### Computed ionisation energy, band gap and electron affinity for a set of sheets that contain sulfur

We calculated the ionisation energy, band gap and electron affinity of 6 sheets that contain sulfur with LDA, using Quantum ESPRESSO, and collect the results in the table below. Prior to these calculations, the crystal structures were relaxed with r2SCAN+D3(BJ).

```json
[
  {"crystal": "Zr2Se3S", "form": "2 layers", "ionisation energy (eV)": 5.9, "band gap (eV)": 0.429, "electron affinity (eV)": 5.5},
  {"crystal": "Bi2S3", "form": "parallel, S over a deeper S", "ionisation energy (eV)": 6.3, "band gap (eV)": 0.711, "electron affinity (eV)": 5.6},
  {"crystal": "ZrS2", "form": "5 layers", "ionisation energy (eV)": 6.5, "band gap (eV)": 0.870, "electron affinity (eV)": 5.6},
  {"crystal": "WMoSe2S2", "form": "2 layers", "ionisation energy (eV)": 5.4, "band gap (eV)": 1.145, "electron affinity (eV)": 4.3},
  {"crystal": "MoS2", "form": "single layer", "ionisation energy (eV)": 6.2, "band gap (eV)": 1.679, "electron affinity (eV)": 4.5},
  {"crystal": "GaS", "form": "parallel, S over S", "ionisation energy (eV)": 6.2, "band gap (eV)": 2.139, "electron affinity (eV)": 4.1}
]
```

In general, the band gap decreases as the electron affinity increases, so that a larger electron affinity mostly goes with a smaller band gap. For ZrS2 and Zr2Se3S the trend is reversed: ZrS2 has the larger electron affinity of the two (5.6 eV against 5.5 eV), while its band gap is larger (0.870 eV against 0.429 eV).